For 7 films with (110) faces, the work function, mean nearest-neighbour distance and surface energy were calculated with r2SCAN using VASP, and the results are given below.

```
crystal       crystal structure    film  work function (eV)  mean nearest-neighbour distance (Å)  surface energy (J/m²)
AlNiCu(110)                I4mm   8.2 Å                4.90                                 2.41                  1.626
TaAs(110)                I4_1md   7.3 Å                4.21                                 2.54                  2.011
LiPd2Ge(110)            Heusler  10.6 Å                4.17                                 2.56                  0.905
Al4Cu(110)               I4/mmm   4.0 Å                4.56                                 2.64                  1.257
LaSe(110)             rock salt  12.8 Å                2.24                                 2.99                  0.941
MgGaIn2(110)              I-4m2   4.4 Å                4.05                                 3.00                  0.582
Ra(110)                     bcc  14.3 Å                2.31                                 4.51                  0.275
```

The largest mean nearest-neighbour distance in the table is found for Ra(110) (4.51 Å), the smallest for AlNiCu(110) (2.41 Å). In general, a higher surface energy goes with a smaller mean nearest-neighbour distance in this table, although the relation does not hold for every pair. An exception to this tendency is TaAs(110): its surface energy is higher than that of AlNiCu(110) (2.011 J/m² against 1.626 J/m²), yet its mean nearest-neighbour distance is larger (2.54 Å against 2.41 Å).